The table below lists the calculated maximum atomic spin moment and band gap of 12 crystals that contain fluorine, obtained with PBE in GPAW. The structures used here come from a prior relaxation with PBEsol.

| crystal | structure | max. spin moment of an atom (μB) | band gap (eV) |
|---|---|---|---|
| ZrFeF6 | Fm-3m | 3.6 | 0.000 |
| LiVF4 | I4_1md | 1.8 | 0.000 |
| K2AgRuF6 | Fm-3m | 0.8 | 0.000 |
| K2IrF6 | P-3m1 | 0.7 | 0.000 |
| Li2MnO2F | Cc | 3.6 | 0.343 |
| TlNiAgF4 | I4mm | 1.7 | 0.779 |
| NaTlNiF4 | I4mm | 1.7 | 0.829 |
| NiF2 | rutile | 1.6 | 1.342 |
| MnF2 | rutile | 4.4 | 2.060 |
| K2MnF4 | I4/mmm | 4.4 | 2.068 |
| MgMnF4 | Cmmm | 4.5 | 2.183 |
| ZrMnF6 | Fm-3m | 4.5 | 2.336 |

The maximum atomic spin moment and the band gap tend to rise together, with a larger maximum atomic spin moment generally accompanied by a larger band gap. ZrFeF6 does not fit this tendency: its maximum atomic spin moment is larger than that of NiF2 (3.6 μB against 1.6 μB), yet its band gap is smaller (0.000 eV against 1.342 eV). Splitting the table helps here: the 5 crystals that contain manganese average 1.798 eV in band gap, the remaining ones 0.421 eV. One should expect the band gaps from PBE to fall below measured ones in most cases.